### Table of shear modulus, Poisson's ratio and bulk modulus for crystals that contain osmium

For 12 crystals that contain osmium, the table gives the shear modulus, Poisson's ratio and bulk modulus as calculated with PBEsol in Quantum ESPRESSO.

```
crystal	structure	shear modulus (GPa)	Poisson's ratio	bulk modulus (GPa)
ZrOs2	P6_3/mmc	97.9	0.345	284
Nb3Os	Pm-3n	96.1	0.326	243
ZrOs	CsCl type	108.8	0.292	226
AlOs	CsCl type	128.6	0.282	252
Al2RuOs	P4/mmm	121.1	0.281	236
OsRe7	P-6m2	206.7	0.280	400
HfOs	CsCl type	126.5	0.277	242
TiOs	CsCl type	143.8	0.272	267
Al2NiOs	P4/mmm	120.7	0.261	212
OsP4	P2_1/c	115.8	0.236	181
OsS2	Pa-3	149.3	0.223	220
Ca2OsH6	Fm-3m	44.0	0.218	63
```

- The Poisson's ratio is highest for ZrOs2 and lowest for Ca2OsH6: 0.345 against 0.218.
- Crystals with a higher Poisson's ratio mostly have a higher bulk modulus as well.
- The tendency fails for ZrOs against TiOs: the Poisson's ratio of ZrOs is higher (0.292 versus 0.272), and still its bulk modulus is lower (226 GPa versus 267 GPa).
- Compare also Nb3Os and OsRe7: the Poisson's ratio is 0.326 for Nb3Os and 0.280 for OsRe7, so Nb3Os has the higher Poisson's ratio. The bulk modulus, however, is lower for Nb3Os (243 GPa) than for OsRe7 (400 GPa).
- With a Poisson's ratio of 0.282 for AlOs and 0.280 for OsRe7, the two are close. Their bulk modulus is not: 252 GPa and 400 GPa.
- In the series TiOs 0.272, ZrOs 0.292, HfOs 0.277, one element moves down a group, but the Poisson's ratio neither rises nor falls all the way.